For 11 films with (110) faces we calculated the band gap, electron affinity and ionisation energy with PBEsol, using ABINIT. The results are collected in the table below. Keep in mind that the geometries come from an earlier relaxation with PBE.

| crystal | crystal structure | film | band gap (eV) | electron affinity (eV) | ionisation energy (eV) |
|---|---|---|---|---|---|
| HgTe(110) | – | 7 Å, Te at the surface | 0.686 | 4.316 | 5.0 |
| AlP(110) | zinc blende | 17.5 Å | 1.078 | 4.627 | 5.7 |
| Hg3TeSe2(110) | – | 7 Å, Se at the surface | 0.475 | 4.953 | 5.4 |
| KNa2Cl3(110) | – | 8 Å, Na at the surface | 3.413 | 2.633 | 6.0 |
| KCl(110) | – | 8 Å, K at the surface | 4.135 | 1.407 | 5.5 |
| GaP(110) | zinc blende | 9.7 Å | 0.953 | 4.392 | 5.3 |
| Si7Te2S12(110) | – | 14 Å, Te at the surface | 1.631 | 4.174 | 5.8 |
| Hg3TeS2(110) | – | 7 Å, S at the surface | 0.324 | 5.315 | 5.6 |
| Rb2KCl3(110) | – | 8 Å, Rb at the surface | 4.137 | 1.181 | 5.3 |
| BP(110) | zinc blende | 6.4 Å | 0.561 | 5.219 | 5.8 |
| SiS2(110) | – | 14 Å, S at the surface | 2.435 | 4.341 | 6.8 |

Sorting by electron affinity and by band gap gives broadly opposite orders, since crystals with a larger electron affinity tend to have a smaller band gap. When AlP(110) and HgTe(110) are compared, the tendency is reversed: AlP(110) has the larger electron affinity, 4.627 eV against 4.316 eV, yet its band gap is larger, 1.078 eV against 0.686 eV. The 3 crystals that contain potassium have a mean band gap of 3.895 eV. The others average 1.018 eV.